### A table of crystals that contain tellurium with their Poisson's ratio, minimum optical phonon frequency, elastic constant C13 and Young's modulus

The table covers 14 crystals that contain tellurium. Its columns give the Poisson's ratio, minimum optical phonon frequency, elastic constant C13 and Young's modulus, computed with SevenNet-l3i5+D3(BJ) in SevenNet.

```
crystal             Poisson's ratio  min. optical phonon at Γ (cm⁻¹)  C13 (GPa)  Young's modulus (GPa)
BiSbTeSe2 (R-3m)               0.29                            22.31      23.40                     41
Al2Ga6TeSe7 (P3m1)             0.30                            10.42      10.50                     33
BiSbTe2Se (R3m)                0.30                            39.61      26.87                     42
Bi2Te3 (R-3m)                  0.30                            38.31      28.43                     42
Ga3InTe4 (P3m1)                0.32                            18.04      15.37                     30
Ga4TeSe3 (P3m1)                0.32                            15.44      13.75                     30
SnSb2Te2Se2 (R3m)              0.33                            39.08      34.81                     45
In2TeSe (P6_3mc)               0.34                            16.08      17.51                     27
Zn3Cd2Te5 (R3m)                0.35                            21.87      29.22                     39
MgZn2Cd3Te6 (P3m1)             0.37                            17.28      27.87                     33
ZnHgTeSe (R3m)                 0.37                            25.41      32.50                     38
BeCd3Te2Se2 (P3m1)             0.37                            23.58      34.46                     36
Zn3In2Te6 (P3m1)               0.38                            12.59      24.02                     29
ZnCd3Te2Se2 (P3m1)             0.38                            23.75      32.83                     34
```

Crystals with a higher minimum optical phonon frequency tend to have a higher elastic constant C13 as well. The rule is not strict. BiSbTe2Se is an exception. Its minimum optical phonon frequency is higher than that of BeCd3Te2Se2 (39.61 cm⁻¹ against 23.58 cm⁻¹). Yet its elastic constant C13 is lower: 26.87 GPa against 34.46 GPa. The same happens with BiSbTeSe2 and MgZn2Cd3Te6. Of the two, BiSbTeSe2 has the higher minimum optical phonon frequency: 22.31 cm⁻¹ as against 17.28 cm⁻¹. But the elastic constant C13 of BiSbTeSe2 is lower than that of MgZn2Cd3Te6, at 23.40 GPa as against 27.87 GPa. 3 crystals in the table contain gallium. Their mean elastic constant C13 is 13.21 GPa. The rest average 28.36 GPa.